Point defects in crystals that contain scandium: computed substitution energy and distance to the site's neighbours

The table below lists the substitution energy and distance to the site's neighbours of 11 point defects in crystals that contain scandium, calculated with PBEsol in VASP.

```json
[
  {"crystal": "ScTaB4", "crystal structure": "Pmmm", "defect": "Zr-doped, cell of 24 atoms", "substitution energy (eV)": 0.112, "mean distance to neighbours (Å)": 2.472},
  {"crystal": "Sc6NiTe2", "crystal structure": "P-62m", "defect": "Br-doped, cell of 27 atoms", "substitution energy (eV)": 0.781, "mean distance to neighbours (Å)": 2.981},
  {"crystal": "Sc2AgGeN4", "crystal structure": "P-6m2", "defect": "In-doped, cell of 32 atoms", "substitution energy (eV)": 4.125, "mean distance to neighbours (Å)": 2.226},
  {"crystal": "Sc3In2N5", "crystal structure": "C2/m", "defect": "Ti-doped, cell of 30 atoms", "substitution energy (eV)": 1.372, "mean distance to neighbours (Å)": 2.167},
  {"crystal": "ScTaO4", "crystal structure": "I4_1md", "defect": "W-doped, cell of 36 atoms", "substitution energy (eV)": 3.519, "mean distance to neighbours (Å)": 1.973},
  {"crystal": "ScZr2InN4", "crystal structure": "R3m", "defect": "Al-doped, cell of 32 atoms", "substitution energy (eV)": -2.320, "mean distance to neighbours (Å)": 2.171},
  {"crystal": "ScN", "crystal structure": "rock salt", "defect": "C-doped, cell of 32 atoms", "substitution energy (eV)": 4.155, "mean distance to neighbours (Å)": 2.258},
  {"crystal": "ScAuO2", "crystal structure": "R-3m", "defect": "Sn-doped, cell of 28 atoms", "substitution energy (eV)": 6.423, "mean distance to neighbours (Å)": 2.203},
  {"crystal": "Sc", "crystal structure": "hcp", "defect": "Ti-doped, cell of 36 atoms", "substitution energy (eV)": 0.323, "mean distance to neighbours (Å)": 3.155},
  {"crystal": "ScTaFe2", "crystal structure": "Heusler", "defect": "Al-doped, cell of 32 atoms", "substitution energy (eV)": 0.601, "mean distance to neighbours (Å)": 2.701},
  {"crystal": "YScO3", "crystal structure": "R32", "defect": "Cl-doped, cell of 30 atoms", "substitution energy (eV)": 4.154, "mean distance to neighbours (Å)": 2.630}
]
```

The values of distance to the site's neighbours show no clear dependence on substitution energy here. The mean substitution energy is 4.699 eV for the 3 crystals that contain oxygen and 1.144 eV for all others in the table. The lowest substitution energy is obtained for Al-doped ScZr2InN4 (-2.320 eV) and the highest substitution energy for Sn-doped ScAuO2 (6.423 eV). All defects are taken as neutral, with energies given relative to the pure elements as the source and sink of atoms.